For 9 crystals with the half-Heusler structure that contain antimony, I computed the density, elastic constant C12, formation energy and lattice parameter a with SevenNet at the SevenNet-l3i5 level, and the results are collected in the following table.

```
crystal  density (g/cm³)  C12 (GPa)  formation energy (eV/atom)   a (Å)
YPtSb                9.3       76.0                     -1.2267  6.6246
ScPtSb               9.2       75.4                     -1.1868  6.3937
MgPtSb               8.8       73.9                     -0.7175  6.3579
MnPtSb              10.2       99.5                     -0.3953  6.2329
NbFeSb               8.4      118.3                     -0.3436  5.9690
TaFeSb              11.3      129.8                     -0.2827  5.9566
CuPtSb              11.1      125.8                     -0.2811  6.1130
VFeSb                7.8      157.2                     -0.2491  5.7874
VNiSb                7.5       86.8                     -0.1193  5.9022
```

Among these crystals, the elastic constant C12 reaches its maximum of 157.2 GPa for VFeSb and its minimum of 73.9 GPa for MgPtSb. A higher elastic constant C12 usually goes with a smaller lattice parameter a in this table. The tendency does not hold for CuPtSb and VNiSb. The elastic constant C12 is 125.8 GPa for CuPtSb and 86.8 GPa for VNiSb, so it is higher for CuPtSb, whereas the lattice parameter a of CuPtSb (6.1130 Å) is larger than that of VNiSb (5.9022 Å).